# A table of computed defect formation energy and density of states near the Fermi level for point defects in crystals that contain carbon

We report the defect formation energy and density of states near the Fermi level of 18 point defects in crystals that contain carbon. All values were computed with PBE in GPAW 26.7.0.

```json
[
  {"crystal": "Si2Ge3C3", "crystal structure": "P3m1", "defect": "O interstitial, cell of 33 atoms", "defect formation energy (eV)": -1.357, "DOS within 0.4 eV of the Fermi level (states/eV per atom)": 0.117},
  {"crystal": "Ta2Mo2CN3", "crystal structure": "P3m1", "defect": "Mo-on-Ta antisite (next to 6 N), cell of 32 atoms", "defect formation energy (eV)": 0.970, "DOS within 0.4 eV of the Fermi level (states/eV per atom)": 0.321},
  {"crystal": "WSiC2", "crystal structure": "P6_3mc", "defect": "W vacancy, cell of 31 atoms", "defect formation energy (eV)": 2.272, "DOS within 0.4 eV of the Fermi level (states/eV per atom)": 0.356},
  {"crystal": "NbSi3C4", "crystal structure": "P3m1", "defect": "Nb interstitial, cell of 33 atoms", "defect formation energy (eV)": 4.497, "DOS within 0.4 eV of the Fermi level (states/eV per atom)": 0.215},
  {"crystal": "NbSiC2", "crystal structure": "P6_3mc", "defect": "Nb vacancy, cell of 31 atoms", "defect formation energy (eV)": 3.371, "DOS within 0.4 eV of the Fermi level (states/eV per atom)": 0.295},
  {"crystal": "HfTi2CN2", "crystal structure": "P3m1", "defect": "N-on-C antisite, cell of 24 atoms", "defect formation energy (eV)": -1.586, "DOS within 0.4 eV of the Fermi level (states/eV per atom)": 0.366},
  {"crystal": "SiGe4C5", "crystal structure": "Cm", "defect": "Si-on-C antisite (site 1 of 5), cell of 30 atoms", "defect formation energy (eV)": 0.435, "DOS within 0.4 eV of the Fermi level (states/eV per atom)": 0.043},
  {"crystal": "Ta7NbC8", "crystal structure": "C2/m", "defect": "C vacancy (site 1 of 4), cell of 31 atoms", "defect formation energy (eV)": 0.446, "DOS within 0.4 eV of the Fermi level (states/eV per atom)": 0.342},
  {"crystal": "TaSiC2", "crystal structure": "P3m1", "defect": "Si-on-Ta antisite (site 3 of 3), cell of 36 atoms", "defect formation energy (eV)": 0.436, "DOS within 0.4 eV of the Fermi level (states/eV per atom)": 0.286},
  {"crystal": "Si3C", "crystal structure": "P3m1", "defect": "Si vacancy (site 8 of 9), cell of 35 atoms", "defect formation energy (eV)": -0.136, "DOS within 0.4 eV of the Fermi level (states/eV per atom)": 0.171},
  {"crystal": "TaC", "crystal structure": "zinc blende", "defect": "F interstitial, cell of 33 atoms", "defect formation energy (eV)": -1.207, "DOS within 0.4 eV of the Fermi level (states/eV per atom)": 0.368},
  {"crystal": "Hf3TiC4", "crystal structure": "Cmmm", "defect": "Hf vacancy (site 1 of 2), cell of 31 atoms", "defect formation energy (eV)": 9.146, "DOS within 0.4 eV of the Fermi level (states/eV per atom)": 0.275},
  {"crystal": "Zr4AlGaC2", "crystal structure": "P-6m2", "defect": "Ga vacancy, cell of 31 atoms", "defect formation energy (eV)": 2.480, "DOS within 0.4 eV of the Fermi level (states/eV per atom)": 0.456},
  {"crystal": "ZrTa2C3", "crystal structure": "Pmmn", "defect": "Ta vacancy (site 1 of 2), cell of 23 atoms", "defect formation energy (eV)": 5.760, "DOS within 0.4 eV of the Fermi level (states/eV per atom)": 0.261},
  {"crystal": "ZrHf3CN3", "crystal structure": "I4mm", "defect": "N vacancy (next to 4 Hf and 2 Zr), cell of 31 atoms", "defect formation energy (eV)": 3.413, "DOS within 0.4 eV of the Fermi level (states/eV per atom)": 0.296},
  {"crystal": "TaSi3C4", "crystal structure": "P3m1", "defect": "C interstitial, cell of 33 atoms", "defect formation energy (eV)": 1.924, "DOS within 0.4 eV of the Fermi level (states/eV per atom)": 0.195},
  {"crystal": "NbC", "crystal structure": "I4/mmm", "defect": "C interstitial, +1.6% biaxial strain in the (001) plane, cell of 33 atoms", "defect formation energy (eV)": 5.425, "DOS within 0.4 eV of the Fermi level (states/eV per atom)": 0.361},
  {"crystal": "Ta2NbC3", "crystal structure": "Immm", "defect": "Ta vacancy, cell of 29 atoms", "defect formation energy (eV)": 3.956, "DOS within 0.4 eV of the Fermi level (states/eV per atom)": 0.273}
]
```

The density of states near the Fermi level reaches its maximum of 0.456 states/eV per atom for the Ga vacancy in Zr4AlGaC2. Its minimum, 0.043 states/eV per atom, belongs to the Si-on-C antisite in SiGe4C5. In this set, the density of states near the Fermi level does not follow the defect formation energy in any clear way. We separate the 8 crystals that contain silicon from the rest. Their mean density of states near the Fermi level is 0.210 states/eV per atom, against 0.332 states/eV per atom for the others. The Si-on-C antisite in SiGe4C5 and the Si-on-Ta antisite in TaSiC2 have nearly the same defect formation energy, at 0.435 eV and 0.436 eV. Their densities of states near the Fermi level differ clearly, at 0.043 states/eV per atom and 0.286 states/eV per atom.